Results for point defects in crystals that contain germanium: substitution energy and distance to the site's neighbours

In the table I have put together the substitution energy and distance to the site's neighbours of 9 point defects in crystals that contain germanium. I calculated every value myself in SevenNet 0.13.0 at the SevenNet-l3i5+D3(BJ) level.

```
crystal,crystal structure,defect,substitution energy (eV),mean distance to neighbours (Å)
GeS2,P4_2/nmc,"Se-doped, cell of 24 atoms",2.405,2.41
GeSnSe3S,P3m1,"Ta-doped, −1.6% biaxial strain in the (0001) plane, cell of 24 atoms",-1.817,2.54
MgZnGe2O6,R3,"N-doped, cell of 40 atoms",4.669,1.96
Ge,P6_3/mmc,"As-doped, cell of 36 atoms",0.150,2.53
La2MgGeO6,R-3,"Si-doped, cell of 40 atoms",-2.949,1.82
ZnGeN2,P3m1,"C-doped, cell of 36 atoms",3.386,1.95
GeSnO4,P-42_1m,"Bi-doped, cell of 24 atoms",2.808,2.18
ZrHfGe2O8,I-4m2,"Sb-doped, cell of 36 atoms",2.585,1.91
Si3Ge3N8,R3,"C-doped, cell of 28 atoms",2.880,1.83
```

At the top of the range for substitution energy is N-doped MgZnGe2O6 with 4.669 eV, and at the bottom is Si-doped La2MgGeO6 with -2.949 eV. I also checked whether the substitution energy depends on the distance to the site's neighbours, but the values in the table show no clear link. I found that Si-doped La2MgGeO6 and C-doped Si3Ge3N8 are very close in distance to the site's neighbours, with 1.82 Å and 1.83 Å, while the substitution energy is -2.949 eV for the first and 2.880 eV for the second. The defects are neutral, and their energies are for atoms exchanged with the pure elements.